# Results for crystals that contain zirconium: volume per atom, longitudinal speed of sound and Poisson's ratio

This table holds calculated volume per atom, longitudinal speed of sound and Poisson's ratio for 8 crystals that contain zirconium, obtained with SevenNet-l3i5 in SevenNet.

| crystal | structure | volume per atom (Å³) | longitudinal speed of sound (km/s) | Poisson's ratio |
|---|---|---|---|---|
| ZrHfTiGeO8 | P2 | 12.870 | 6.50 | 0.3835 |
| Zr3Co3SiGe2 | P-6 | 15.312 | 5.62 | 0.3395 |
| ZrHf4O10 | C2/m | 10.997 | 6.33 | 0.3118 |
| ZrGeO4 | Pc | 11.008 | 7.17 | 0.3091 |
| ZrHf6TiN8 | Cm | 11.576 | 6.14 | 0.2956 |
| Zr2HfN3 | C2/c | 12.058 | 6.69 | 0.2899 |
| ZrNb3C2N2 | P-3m1 | 11.545 | 7.93 | 0.2859 |
| SrZrO3 | cubic perovskite | 14.790 | 7.26 | 0.2649 |

A higher longitudinal speed of sound tended to go with a lower Poisson's ratio. This did not hold for ZrHfTiGeO8 and ZrHf6TiN8. ZrHfTiGeO8 had a higher longitudinal speed of sound (6.50 km/s, against 6.14 km/s for ZrHf6TiN8), and yet its Poisson's ratio was higher: 0.3835 against 0.2956. ZrNb3C2N2 had the highest longitudinal speed of sound, 7.93 km/s, and Zr3Co3SiGe2 the lowest, 5.62 km/s.